Crystals of space group P2_1/m: band gap, mean nearest-neighbour distance and effective hole mass

The table lists the band gap, mean nearest-neighbour distance and effective hole mass of 7 crystals of space group P2_1/m, calculated with r2SCAN in the unnamed code.

| crystal | band gap (eV) | mean nearest-neighbour distance (Å) | hole mass (mₑ) |
|---|---|---|---|
| In3BiS6 | 1.99 | 2.5485 | 3.4 |
| Ba2ZnAsN | 0.92 | 2.3558 | 0.3 |
| Al2AsP | 0.62 | 2.3704 | 0.2 |
| Ga2AsP | 0.69 | 2.3554 | 0.2 |
| SiGe | 0.71 | 2.3768 | 0.2 |
| La2Si2O7 | 5.48 | 1.7582 | 1.9 |
| TiSnO3 | 2.33 | 1.8872 | 1.3 |

The band gap follows the effective hole mass in most cases: a larger effective hole mass, a larger band gap. Compare In3BiS6 and La2Si2O7: effective hole mass 3.4 mₑ and 1.9 mₑ, band gap 1.99 eV and 5.48 eV. Despite the larger effective hole mass, In3BiS6 has the smaller band gap.

The mean band gap is 0.74 eV for the 3 crystals that contain arsenic and 2.63 eV for all others. The largest band gap belongs to La2Si2O7 and the smallest band gap to Al2AsP.